We now look at 16 crystals of three elements. Their elastic constant C13, volume per atom and elastic constant C12, as given below, come from PET-OMat-S calculations carried out in UPET 0.3.1.

\begin{tabular}{lrrrr}
\hline
crystal & structure & C13 (GPa) & volume per atom (Å³) & C12 (GPa) \\
\hline
TaMoN & R3m & 206 & 12.80 & 197.08 \\
Ta3AlNi8 & R3m & 144 & 12.63 & 156.05 \\
MgSnS2 & P4/mmm & 27 & 21.89 & 59.64 \\
Ge2SeS & P4/mmm & 24 & 21.52 & 70.35 \\
NaMgSb & P4/nmm & 15 & 27.96 & 8.09 \\
In3Pd3Sn2 & R3m & 48 & 22.43 & 76.22 \\
Co2Ni2Ag & R-3m & 85 & 12.32 & 132.84 \\
CoNi2Cu & P4mm & 149 & 11.03 & 82.59 \\
Fe4Ni2Cu & R-3m & 73 & 11.58 & 132.88 \\
CdRuP2 & R3m & 59 & 21.17 & 105.56 \\
Nb5CN4 & R-3m & 231 & 11.17 & 184.19 \\
BaGa3Cu & I4mm & 38 & 21.98 & 24.58 \\
RuMoN2 & P-3m1 & 240 & 9.92 & 253.00 \\
BaSnS3 & R3m & 41 & 26.33 & 105.24 \\
Fe2Co3Au3 & P4mm & 132 & 13.96 & 127.79 \\
Co5Ag6Ir & P3m1 & 81 & 14.72 & 118.95 \\
\hline
\end{tabular}

- There is a general tendency for the volume per atom to be smaller in crystals whose elastic constant C13 is higher.
- An exception appears with TaMoN and Fe4Ni2Cu. The volume per atom of TaMoN is larger (12.80 Å³, against 11.58 Å³ for Fe4Ni2Cu), even though TaMoN has the higher elastic constant C13 (206 GPa, against 73 GPa).
- Averaged over the 3 crystals that contain tin, the volume per atom is 23.55 Å³, compared with 15.60 Å³ for the remaining crystals.
- The largest volume per atom in the table belongs to NaMgSb (27.96 Å³). The smallest volume per atom belongs to RuMoN2 (9.92 Å³).